We calculated the density of states near the Fermi level, distance to the site's neighbours and change in volume per atom for 6 point defects in crystals that contain platinum using PBEsol in SIESTA, and the results are gathered in the table.

```
crystal  crystal structure    defect  DOS within 0.4 eV of the Fermi level (states/eV per atom)  mean distance to neighbours (Å)  change in volume (%)
PtBi2                 P31m  5.56% Pb                                                       0.42                             2.90                 -0.24
ZnPt                P4/mmm  6.25% Pd                                                       0.22                             2.71                 -0.23
Ga3Pt2               P-3m1  11.1% Cd                                                       0.26                             2.73                  1.85
PtBiTe               P2_13     25% W                                                       0.64                             2.52                 -1.93
Pt                     fcc   3.7% Ni                                                       1.55                             2.73                 -0.93
PtSi                  Pnma  12.5% Al                                                       0.22                             2.64                  0.27
```

As a rough rule in this set, the larger the change in volume per atom, the lower the density of states near the Fermi level, with some pairs breaking the pattern. The trend does not hold for Ga3Pt2 with 11.1% Cd compared with ZnPt with 6.25% Pd. Although Ga3Pt2 with 11.1% Cd has the larger change in volume per atom, 1.85 % against -0.23 %, its density of states near the Fermi level of 0.26 states/eV per atom is higher than the 0.22 states/eV per atom of ZnPt with 6.25% Pd.